Screening of films with (110) faces by electron affinity, band gap, surface energy and ionisation energy

Here are 10 films with (110) faces with their electron affinity, band gap, surface energy and ionisation energy. Every value was computed with AM05, and the runs were done in SIESTA.

| crystal | crystal structure | film | electron affinity (eV) | band gap (eV) | surface energy (J/m²) | ionisation energy (eV) |
|---|---|---|---|---|---|---|
| MgF2(110) | rutile | 13.1 Å | 2.8 | 5.8 | 0.67 | 8.57 |
| ZnCl2(110) | I-42d | 8.3 Å | 3.7 | 3.9 | 0.25 | 7.53 |
| NaBr(110) | rock salt | 6.3 Å | 1.8 | 3.7 | 0.29 | 5.49 |
| RbNaHI(110) | P4mm | 6.1 Å | 0.6 | 3.6 | 0.09 | 4.21 |
| HfO2(110) | I4_1/amd | 4.2 Å | 2.1 | 3.0 | 1.93 | 5.11 |
| ZrNF(110) | half-Heusler | 9.1 Å | 1.8 | 2.8 | 1.02 | 4.59 |
| Ba2PtH6(110) | Cmce | 8.2 Å | 1.3 | 2.2 | 0.53 | 3.49 |
| GaAs(110) | zinc blende | 22.0 Å | 4.0 | 0.8 | 0.66 | 4.77 |
| InN(110) | zinc blende | 16.1 Å | 4.8 | 0.3 | 1.36 | 5.12 |
| YSc2N3(110) | I4/mmm | 4.6 Å | 2.4 | 0.3 | 1.12 | 2.63 |

Of all the crystals, 3 contain nitrogen. Their mean band gap is 1.1 eV, against 3.3 eV for the remaining ones. The band gap and the ionisation energy follow each other fairly well. A larger band gap usually means a higher ionisation energy. An exception to this trend shows up with RbNaHI(110) and InN(110). Although RbNaHI(110) has the larger band gap of the two (3.6 eV against 0.3 eV), its ionisation energy is lower, at 4.21 eV against 5.12 eV.